# Table of distance to the site's neighbours and change in volume per atom for cadmium-doped crystals

Below are the distance to the site's neighbours and change in volume per atom for 8 cadmium-doped crystals. All values were calculated with PBEsol using Quantum ESPRESSO.

| crystal | crystal structure | defect | mean distance to neighbours (Å) | change in volume (%) |
|---|---|---|---|---|
| AgHF2 | R-3m | Cd-doped, cell of 32 atoms | 2.2592 | -0.38 |
| LaIn5Rh | P4/mmm | Cd-doped, cell of 28 atoms | 3.2700 | -0.45 |
| KCr2TlF6 | Fm-3m | Cd-doped, cell of 40 atoms | 3.0298 | -1.44 |
| PdSb | NiAs type | Cd-doped, cell of 32 atoms | 2.7898 | -0.50 |
| LaScAl4 | Pmma | Cd-doped, cell of 24 atoms | 2.7606 | 0.99 |
| LaTl3 | Cu3Au type | Cd-doped, cell of 32 atoms | 3.3553 | -0.34 |
| GaInN2 | R3m | Cd-doped, cell of 28 atoms | 2.1829 | 0.02 |
| GaIn2As2P | P3m1 | Cd-doped, cell of 24 atoms | 2.5725 | -0.76 |

Of all the crystals listed, Cd-doped LaScAl4 has the largest change in volume per atom (0.99 %) and Cd-doped KCr2TlF6 the smallest (-1.44 %). The distance to the site's neighbours and the change in volume per atom show no clear relation in this table. Take Cd-doped PdSb (distance to the site's neighbours 2.7898 Å, change in volume per atom -0.50 %) and Cd-doped LaScAl4 (distance to the site's neighbours 2.7606 Å, change in volume per atom 0.99 %): nearly the same distance to the site's neighbours, but clearly different change in volume per atom.